**Gap between filled and empty levels and maximum atomic spin moment of point defects in crystals that contain gallium**

Listed below are 13 point defects in crystals that contain gallium together with their gap between filled and empty levels and maximum atomic spin moment, each obtained from an HSE06 calculation in the unnamed code. Structural relaxation was carried out separately, with PBEsol, before the present calculations were run.

| crystal | crystal structure | defect | gap between filled and empty levels (eV) | max. spin moment of an atom (μB) |
|---|---|---|---|---|
| GaIn5N6 | P3m1 | In vacancy (site 2 of 5), cell of 35 atoms | 0.3 | 0.63 |
| GaAlN2 | P3m1 | Al vacancy (site 1 of 3), cell of 47 atoms | 0.9 | 0.58 |
| GaCuO2 | Pna2_1 | Ga vacancy, cell of 31 atoms | 0.6 | 0.48 |
| GaN | wurtzite | Eu-doped, cell of 36 atoms | 2.7 | 5.95 |
| AlGaO3 | R-3 | Ga vacancy, cell of 39 atoms | 0.6 | 0.61 |
| GaIn3P4 | Amm2 | Ti-doped, cell of 32 atoms | 1.2 | 0.72 |
| AlGa3In4N8 | Cm | Ga vacancy (site 3 of 3), cell of 31 atoms | 0.5 | 0.64 |
| Li2AlGaO4 | C2/m | Al vacancy, cell of 31 atoms | 0.0 | 0.45 |
| Zn3GaInO6 | R3m | Cd-doped, cell of 44 atoms | 0.0 | 0.15 |
| YGaO3 | R32 | Ga vacancy, cell of 39 atoms | 0.4 | 0.47 |
| GaInAs2 | P3m1 | As interstitial, cell of 37 atoms | 0.2 | 0.14 |
| Al2GaIn3N6 | Cm | C-doped, cell of 48 atoms | 0.5 | 0.33 |
| ScGaN2 | R-3m | Ga vacancy, cell of 27 atoms | 0.0 | 0.34 |

In terms of maximum atomic spin moment, Eu-doped GaN (5.95 μB) and the As interstitial in GaInAs2 (0.14 μB) mark the two ends of the range. As a rule, though not without exceptions, the crystals with a larger maximum atomic spin moment are also those with a larger gap between filled and empty levels. One departure from the trend involves the In vacancy in GaIn5N6 and the Ga vacancy in GaCuO2. The maximum atomic spin moment is 0.63 μB for the In vacancy in GaIn5N6 and 0.48 μB for the Ga vacancy in GaCuO2, whereas the gap between filled and empty levels is 0.3 eV and 0.6 eV respectively, so the gap between filled and empty levels of the In vacancy in GaIn5N6 is smaller despite its larger maximum atomic spin moment.